The table lists the work function and surface energy of 13 films that contain lanthanum. All values were calculated with PBEsol in Quantum ESPRESSO.

```
crystal	crystal structure	film	work function (eV)	surface energy (J/m²)
LaSb2(110)	Cmce	4.4 Å	4.219	0.552
SrLa(11-20)	WC type	9.6 Å	2.649	0.603
LaY(11-20)	WC type	10.9 Å	2.910	0.957
LaSbTe(100)	P4/nmm	6.5 Å	4.267	0.997
LaZn2(110)	Imma	7.9 Å	3.151	1.198
La2InNi2(100)	P4/mbm	11.3 Å	2.736	1.216
KLaNb2O6(100)	I-42m	11.3 Å	2.949	1.259
LaCu2(11-20)	P6/mmm	6.4 Å	3.379	1.321
LaGa2(11-20)	P6/mmm	10.7 Å	3.886	1.373
La3Ni2B2N3(100)	I4/mmm	3.7 Å	2.610	1.421
LaNiPtSi2(100)	I4mm	6.3 Å	4.054	1.523
LaNiSi2(001)	Cmcm	6.1 Å	3.840	1.552
LaB6(110)	Pm-3m	8.8 Å	5.021	3.047
```

The largest work function in the table belonged to LaB6(110) (5.021 eV), the smallest to La3Ni2B2N3(100) (2.610 eV). No clear connection between the work function and the surface energy appeared in these data.